This record gives calculated band gap, mean nearest-neighbour distance, effective electron mass and density for 15 crystals of space group F-43m that contain nitrogen. The calculations were run in VASP with PBEsol.

| crystal | band gap (eV) | mean nearest-neighbour distance (Å) | electron mass (mₑ) | density (g/cm³) |
|---|---|---|---|---|
| Hf5GeN8 | 0.8 | 2.038 | 0.60 | 10.247 |
| ZrSi5N8 | 3.1 | 1.860 | 0.50 | 4.431 |
| HfSi5N8 | 3.2 | 1.859 | 0.49 | 5.589 |
| Si5CN8 | 2.0 | 1.724 | 0.47 | 4.050 |
| Si5SnN8 | 3.3 | 1.856 | 0.47 | 4.847 |
| Al6GaBN8 | 3.1 | 1.806 | 0.43 | 3.678 |
| ZrSi4GeN8 | 2.9 | 1.899 | 0.30 | 4.880 |
| Hf5SiN8 | 1.0 | 1.995 | 0.27 | 10.066 |
| Zr5SiN8 | 0.6 | 2.009 | 0.25 | 5.643 |
| Si5PbN8 | 2.3 | 1.866 | 0.22 | 5.840 |
| Si4GePbN8 | 1.9 | 1.904 | 0.20 | 6.242 |
| TiSn5N8 | 1.1 | 2.066 | 0.16 | 6.979 |
| HfSn5N8 | 0.8 | 2.112 | 0.13 | 7.957 |
| ZrSn5N8 | 0.7 | 2.120 | 0.13 | 7.126 |
| GeSn5N8 | 0.4 | 2.055 | 0.10 | 7.292 |

Crystals with a higher density generally had a larger mean nearest-neighbour distance as well. The trend did not hold for Hf5GeN8 compared with ZrSn5N8. Although Hf5GeN8 had the higher density (10.247 g/cm³ versus 7.126 g/cm³), its mean nearest-neighbour distance (2.038 Å) was smaller than that of ZrSn5N8 (2.120 Å). The highest density in the table belonged to Hf5GeN8, at 10.247 g/cm³, and the lowest to Al6GaBN8, at 3.678 g/cm³. A mean density of 8.465 g/cm³ was found for the 4 crystals that contain hafnium, compared with 5.546 g/cm³ for the remainder. For TiSn5N8 6.979 g/cm³, ZrSn5N8 7.126 g/cm³, HfSn5N8 7.957 g/cm³, with one element moving down its group, each step gave a higher density. Band gaps calculated with PBEsol were usually smaller than measured ones.